# Grüneisen parameter, estimated Vickers hardness and heat capacity at 300 K for crystals of space group I-4m2

Below are the Grüneisen parameter, estimated Vickers hardness and heat capacity at 300 K of 8 crystals of space group I-4m2, as calculated using PET-OMAD-S in UPET 0.3.1.

| crystal | Grüneisen parameter at 300 K | estimated Vickers hardness (GPa) | isobaric heat capacity at 300 K (J/(K·mol of atoms)) |
|---|---|---|---|
| AlIn4As5 | 0.49 | 3.92 | 24 |
| In3SbP2 | 0.53 | 3.52 | 23 |
| AlGa2P3 | 0.56 | 6.63 | 22 |
| In3As2P | 0.60 | 4.03 | 23 |
| AlGa2As3 | 0.63 | 5.55 | 23 |
| AlGa2Sb3 | 0.69 | 4.12 | 24 |
| Ga2InAs3 | 0.69 | 4.58 | 24 |
| AlGa2N3 | 0.84 | 15.66 | 17 |

AlGa2N3 shows the largest Grüneisen parameter in the table, at 0.84, whilst AlIn4As5 shows the smallest, at 0.49. A larger Grüneisen parameter tends to go with a higher estimated Vickers hardness, although not in every case. Compare AlGa2Sb3 with AlGa2P3: Grüneisen parameter 0.69 against 0.56, estimated Vickers hardness 4.12 GPa against 6.63 GPa. Here the larger Grüneisen parameter comes with a lower estimated Vickers hardness, contrary to the tendency. Averaged over the 5 crystals that contain gallium, the Grüneisen parameter is 0.68. For the others the mean is 0.54.